### Calculated density of states near the Fermi level, formation energy and mean nearest-neighbour distance of crystals that contain cadmium

For 10 crystals that contain cadmium, we collect here the density of states near the Fermi level, formation energy and mean nearest-neighbour distance as calculated with PBEsol using VASP.

```
crystal    structure  DOS within 0.2 eV of the Fermi level (states/eV per atom)  formation energy (eV/atom)  mean nearest-neighbour distance (Å)
Cd5Se4O       I4/mmm                                                       0.10                       -0.51                               2.5544
BaCd3O4         Cmmm                                                       0.14                       -1.29                               2.2840
Ba2CdHgO4     P4/mmm                                                       0.15                       -1.65                               2.2351
Cd3Se2S       I4/mmm                                                       0.24                       -0.48                               2.7370
LiCdPdSn       F-43m                                                       0.25                       -0.48                               2.8141
Li2TlCd        F-43m                                                       0.25                       -0.27                               2.9189
CdGe2SnP4         Cm                                                       0.37                        0.19                               2.4451
YCd3Si2       P6/mmm                                                       0.45                        0.05                               2.8785
ZnCdCu2O4     P4/mmm                                                       0.49                       -0.75                               2.1831
InCdPtPb       F-43m                                                       0.51                        0.05                               3.0324
```

Among these crystals, CdGe2SnP4 has the highest formation energy at 0.19 eV/atom, while Ba2CdHgO4 has the lowest at -1.65 eV/atom. There is a general trend for the mean nearest-neighbour distance to be larger where the formation energy is higher. CdGe2SnP4 does not fit this tendency: its formation energy is higher than that of LiCdPdSn (0.19 eV/atom against -0.48 eV/atom), yet its mean nearest-neighbour distance is smaller (2.4451 Å against 2.8141 Å). Taken as a group, the 4 crystals that contain oxygen show a mean formation energy of -1.05 eV/atom. For the remaining crystals the mean is -0.16 eV/atom.